**Maximum atomic spin moment and gap between filled and empty levels of point defects in crystals that contain chromium**

This table holds maximum atomic spin moment and gap between filled and empty levels for 6 point defects in crystals that contain chromium, each obtained from LDA calculations run in CP2K 2026.2. All geometries come from a prior relaxation with rev-vdW-DF2.

```
crystal,crystal structure,defect,max. spin moment of an atom (μB),gap between filled and empty levels (eV)
CrSiTe3,R-3,"Si interstitial, cell of 31 atoms",3.505,0.00
CrGaS2Br2,Pmm2,25% Hg,3.075,0.00
CrMoSe2S2,P3m1,"Cr vacancy, cell of 23 atoms",0.867,0.00
CrBrO,Pmmn,"Cr vacancy, cell of 23 atoms",2.827,0.00
CrInCl2O2,Pmm2,"Zn-doped, cell of 24 atoms",2.842,0.00
CrCl3,P3_212,"Cl vacancy (site 2 of 3), cell of 23 atoms",3.549,0.29
```

The maximum atomic spin moment is largest for the Cl vacancy in CrCl3 at 3.549 μB and smallest for the Cr vacancy in CrMoSe2S2 at 0.867 μB. The gap between filled and empty levels and the maximum atomic spin moment tend to increase together across the table.